**Table of work function and density of states near the Fermi level for films with (10-11) faces**

This table covers 8 films with (10-11) faces. For each it gives work function and density of states near the Fermi level, as calculated with LDA using VASP. All calculations start from structures relaxed with r2SCAN.

```
crystal        crystal structure    film  work function (eV)  DOS within 0.2 eV of the Fermi level (states/eV per atom)
AlB2(10-11)               P6/mmm  14.2 Å                4.59                                                        0.1
NbB2(10-11)               P6/mmm  16.6 Å                4.70                                                        0.3
Ag3Au2(10-11)               R-3m   9.9 Å                4.99                                                        0.3
VB2(10-11)                P6/mmm   3.9 Å                5.10                                                        0.4
Zr3O2(10-11)                R-3c  13.8 Å                3.19                                                        0.5
Ba2N(10-11)                 R-3m  16.8 Å                2.23                                                        0.6
Ru(10-11)                    hcp   8.2 Å                5.30                                                        1.1
Ti(10-11)                    hcp  15.4 Å                4.20                                                        1.6
```

In this table, the density of states near the Fermi level does not clearly track the work function. The table can be split by whether the crystals contain boron. The 3 that do have a mean density of states near the Fermi level of 0.3 states/eV per atom. The others have a mean of 0.8 states/eV per atom.